# Computed formation energy, extinction coefficient at 193 nm, mean nearest-neighbour distance and density of crystals of three elements

This table collects calculated formation energy, extinction coefficient at 193 nm, mean nearest-neighbour distance and density for 13 crystals of three elements. The method throughout is PBEsol, and the program is GPAW.

| crystal | structure | formation energy (eV/atom) | extinction coefficient at 193 nm | mean nearest-neighbour distance (Å) | density (g/cm³) |
|---|---|---|---|---|---|
| BaTiO3 | P4mm | -3.19 | 0.7 | 2.0915 | 6.1 |
| CsCdF3 | cubic perovskite | -2.44 | 0.5 | 2.4133 | 5.7 |
| AgAuBi8 | C222 | 0.04 | 2.0 | 2.9416 | 11.3 |
| CdSnSe | Cmme | -0.21 | 1.6 | 2.8694 | 6.9 |
| Cu2GeS3 | Cm | -0.30 | 1.9 | 2.2448 | 4.5 |
| TiSnCl6 | Fm-3m | -1.32 | 0.6 | 2.3887 | 2.4 |
| MoSiGe | P3_212 | -0.37 | 3.6 | 2.5968 | 7.8 |
| Ag4TeS5 | I4/m | -0.04 | 1.7 | 2.5947 | 6.5 |
| CdSnP2 | P-4m2 | -0.08 | 2.5 | 2.5280 | 4.9 |
| ZnPb3Se4 | Pm-3m | -0.40 | 1.5 | 2.9678 | 8.0 |
| Pb3Te2Se | I4/mmm | -0.40 | 1.8 | 3.1027 | 8.4 |
| CaHF | half-Heusler | -2.25 | 0.5 | 2.3374 | 2.5 |
| Cu3Au2Sn | C2 | -0.04 | 1.9 | 2.6398 | 12.8 |

As a rule, crystals with a higher extinction coefficient at 193 nm also have a higher formation energy, though the tendency is not strict. Compare MoSiGe with Ag4TeS5: the extinction coefficient at 193 nm of MoSiGe is higher (3.6 against 1.7), while its formation energy is lower (-0.37 eV/atom against -0.04 eV/atom). This runs against the tendency.